## Computed mean nearest-neighbour distance, density of states near the Fermi level, surface energy and work function for films that contain arsenic

The table below lists the mean nearest-neighbour distance, density of states near the Fermi level, surface energy and work function of 7 films that contain arsenic, calculated at the LDA level with the unnamed plane-wave code.

```
crystal,crystal structure,film,mean nearest-neighbour distance (Å),DOS within 0.2 eV of the Fermi level (states/eV per atom),surface energy (J/m²),work function (eV)
Ga2BiAs(11-20),R3m,6.3 Å,2.502,0.2,0.558,4.81
AlGaBiAs(11-20),R3m,6.3 Å,2.510,0.2,0.573,4.87
Al3GaIn2As6(100),C2/m,6.8 Å,2.538,0.3,0.659,4.34
LaPd2As2(100),I4/mmm,10.6 Å,2.582,0.4,1.291,4.15
CaMn2AsP(11-20),P3m1,3.7 Å,2.350,0.7,1.429,4.04
NiSiAs(110),half-Heusler,3.9 Å,2.276,0.7,0.992,5.02
Ta2AsP(010),Imm2,5.0 Å,2.487,0.9,3.055,4.75
```

For the 3 crystals that contain gallium, the mean density of states near the Fermi level amounts to 0.2 states/eV per atom, whereas the other crystals have a mean of 0.7 states/eV per atom. A higher surface energy is mostly found in crystals whose density of states near the Fermi level is also higher. For NiSiAs(110) and LaPd2As2(100) the tendency does not hold. With 0.7 states/eV per atom, the density of states near the Fermi level of NiSiAs(110) is higher than the 0.4 states/eV per atom of LaPd2As2(100), yet its surface energy, 0.992 J/m², is lower than 1.291 J/m².